Computed effective hole mass and minimum direct gap of selected crystals of two elements

Calculations with mBJ in VASP provided the effective hole mass and minimum direct gap of the 11 crystals of two elements in the table. The structures used in these calculations had previously been relaxed with PBE. Mean atomic masses were computed from the formula of each crystal and are not results of the calculations.

| crystal | mean atomic mass (u) | hole mass (mₑ) | minimum direct gap (eV) |
|---|---|---|---|
| GeTe (R3m) | 100.11 | 0.18 | 0.797 |
| HfO2 (rutile) | 70.16 | 2.34 | 5.596 |
| BiF3 (Fm-3m) | 66.49 | 2.72 | 5.257 |
| Si3Sn (P3) | 50.74 | 0.23 | 0.980 |
| ZrO2 (fluorite) | 41.07 | 0.75 | 4.875 |
| Si3Ge (P3) | 39.22 | 0.26 | 1.349 |
| TiO2 (rutile) | 26.62 | 2.47 | 2.680 |
| Si3C (P3) | 24.07 | 0.47 | 1.561 |
| AlN (wurtzite) | 20.49 | 0.75 | 5.209 |
| Al2O3 (R-3) | 20.39 | 2.47 | 7.518 |
| Al2O3 (C2/m) | 20.39 | 4.28 | 6.588 |

In general, the minimum direct gap is larger where the effective hole mass is larger. Although the effective hole mass of TiO2 (2.47 mₑ) is larger than that of AlN (0.75 mₑ), the minimum direct gap of TiO2 (2.680 eV) is smaller than that of AlN (5.209 eV). Al2O3 (R-3) has the largest minimum direct gap of all entries, 7.518 eV, while GeTe has the smallest minimum direct gap, 0.797 eV.